**Values of volume per atom and density obtained for crystals of three elements**

The table below lists the volume per atom and density of 10 crystals of three elements, as calculated with OFR2 in VASP 6.6.1. Unlike the other columns, the mean atomic mass was taken from the formula rather than calculated.

| crystal | structure | mean atomic mass (u) | volume per atom (Å³) | density (g/cm³) |
|---|---|---|---|---|
| SnSiO4 | F-43m | 35.1 | 22.4 | 2.6 |
| Si4GeC3 | P-43m | 27.6 | 12.7 | 3.6 |
| Ba3GaO | Pm-3m | 99.5 | 30.8 | 5.4 |
| Zr5C2N3 | P-6m2 | 52.2 | 12.7 | 6.8 |
| AlGa2Co2 | P-3m1 | 56.9 | 13.1 | 7.2 |
| AlCo2Ge2 | P-3m1 | 58.0 | 13.2 | 7.3 |
| MgSn2Bi2 | R-3m | 135.9 | 29.1 | 7.8 |
| In2BiSb | P4mm | 140.1 | 29.0 | 8.0 |
| Nb2Al3Pt | P6_3/mmc | 77.0 | 15.4 | 8.3 |
| Lu3Sb2S | P-3m1 | 133.4 | 24.3 | 9.1 |

The volume per atom and the mean atomic mass generally rose together: a larger volume per atom mostly went with a higher mean atomic mass. One exception was SnSiO4, whose volume per atom of 22.4 Å³ was larger than the 13.1 Å³ of AlGa2Co2, while its mean atomic mass, 35.1 u, was lower than that of AlGa2Co2, 56.9 u. Averaged over the 3 crystals that contain aluminium, the volume per atom was 13.9 Å³, and over the remaining ones 23.0 Å³.